Calculated band gaps of crystals of space group P3m1 that contain phosphorus

We look at the band gaps of 10 crystals of space group P3m1 that contain phosphorus. The numbers are calculated, not measured. The method is LDA, and the program is Quantum ESPRESSO. Before these calculations, all structures had been relaxed with PBEsol. The mean atomic mass is not a calculated result. It follows directly from the formula.

```json
[
  {"crystal": "B4PN3", "band gap (eV)": 0.00, "mean atomic mass (u)": 14.5},
  {"crystal": "Al2BP3", "band gap (eV)": 0.84, "mean atomic mass (u)": 26.3},
  {"crystal": "AlB3AsP3", "band gap (eV)": 0.00, "mean atomic mass (u)": 28.4},
  {"crystal": "Al3AsP2", "band gap (eV)": 1.24, "mean atomic mass (u)": 36.3},
  {"crystal": "Al2GaAs2P", "band gap (eV)": 1.18, "mean atomic mass (u)": 50.8},
  {"crystal": "Al2SbP", "band gap (eV)": 0.17, "mean atomic mass (u)": 51.7},
  {"crystal": "GaInP2", "band gap (eV)": 0.56, "mean atomic mass (u)": 61.6},
  {"crystal": "Ga3As2P", "band gap (eV)": 0.61, "mean atomic mass (u)": 65.0},
  {"crystal": "In4B2Sb3P3", "band gap (eV)": 0.00, "mean atomic mass (u)": 78.3},
  {"crystal": "CaPb2SbP", "band gap (eV)": 0.00, "mean atomic mass (u)": 121.4}
]
```

The mean atomic mass of Al2GaAs2P is 50.8 u, and that of Al2SbP is 51.7 u. These are close. The band gap is not: 1.18 eV for Al2GaAs2P, 0.17 eV for Al2SbP. The band gap does not follow the mean atomic mass in any clear way. Neither rises nor falls with the other. Among the crystals that contain antimony, 3 in all, the mean band gap is 0.06 eV. Among the remaining ones it is 0.63 eV. A caution applies here. The calculations say nothing about whether each crystal can be made. Some are known only on paper.